For each of 14 crystals of two elements, the bulk modulus and minimum optical phonon frequency were calculated with SevenNet-0, using SevenNet, and are entered in the table.

| crystal | structure | bulk modulus (GPa) | min. optical phonon at Γ (cm⁻¹) |
|---|---|---|---|
| Li4Mg | C2/m | 18.3 | 107.8 |
| Sn6O | P-31m | 67.2 | -28.1 |
| Th2Al | I4/mcm | 71.7 | 48.3 |
| Si3Ge | R3m | 82.2 | 117.4 |
| FeCo3 | P2/m | 98.3 | 98.3 |
| MnFe6 | C2/m | 127.5 | 88.5 |
| CoCu3 | Cu3Au type | 156.8 | 159.2 |
| SnO2 | P4_2/mnm | 167.8 | 109.9 |
| Fe5Ni3 | Cmmm | 178.8 | 62.5 |
| NbMo2 | I4/mmm | 222.9 | 123.7 |
| ZrO2 | fluorite | 225.7 | 189.2 |
| Fe4B3 | C2/c | 257.4 | 77.6 |
| Mo5B6 | Cmmm | 261.1 | 46.0 |
| NbW3 | P2/m | 279.7 | 71.1 |

In this table the minimum optical phonon frequency and the bulk modulus show no clear relation.

Any negative frequency in the table above is an imaginary mode, so the structure is not stable as it stands.